Calculated maximum zone-centre phonon frequency without LO shift, mean nearest-neighbour distance and formation energy of crystals that contain bismuth

The table collects calculated maximum zone-centre phonon frequency without LO shift, mean nearest-neighbour distance and formation energy for 12 crystals that contain bismuth. The method was PBEsol, and the program SIESTA.

| crystal | max. phonon at Γ, no LO shift (cm⁻¹) | mean nearest-neighbour distance (Å) | formation energy (eV/atom) |
|---|---|---|---|
| TiBiO3 (R-3c) | 652 | 2.0943 | -2.181 |
| Sr2AlBiO6 (P4/mmm) | 785 | 2.1176 | -2.265 |
| LiBiSe3 (R-3c) | 392 | 2.5518 | -0.292 |
| Ba2PbBiS6 (C2/m) | 277 | 2.7656 | -0.973 |
| Ca3Ag3BiP2 (P-6) | 246 | 2.7929 | -0.719 |
| PtBi (NiAs type) | 176 | 2.8094 | -0.162 |
| Na3BiSe4 (I-43m) | 200 | 2.8245 | -0.672 |
| GeBi2Te2Se2 (R-3m) | 156 | 2.9266 | -0.053 |
| MgZrBi2 (R-3m) | 189 | 3.0046 | -0.190 |
| YBi2 (Cmce) | 138 | 3.1501 | -0.624 |
| LaBi2 (Cmce) | 131 | 3.2051 | -0.747 |
| NaBi (P4/mmm) | 168 | 3.4012 | -0.339 |

On the whole, the maximum zone-centre phonon frequency without LO shift is lower where the mean nearest-neighbour distance is larger, though the tendency is not without exceptions. Compare NaBi with YBi2. The mean nearest-neighbour distance of NaBi is 3.4012 Å, that of YBi2 3.1501 Å, and yet the maximum zone-centre phonon frequency without LO shift of NaBi (168 cm⁻¹) is higher than that of YBi2 (138 cm⁻¹). The mean nearest-neighbour distance ranges from 2.0943 Å for TiBiO3 to 3.4012 Å for NaBi.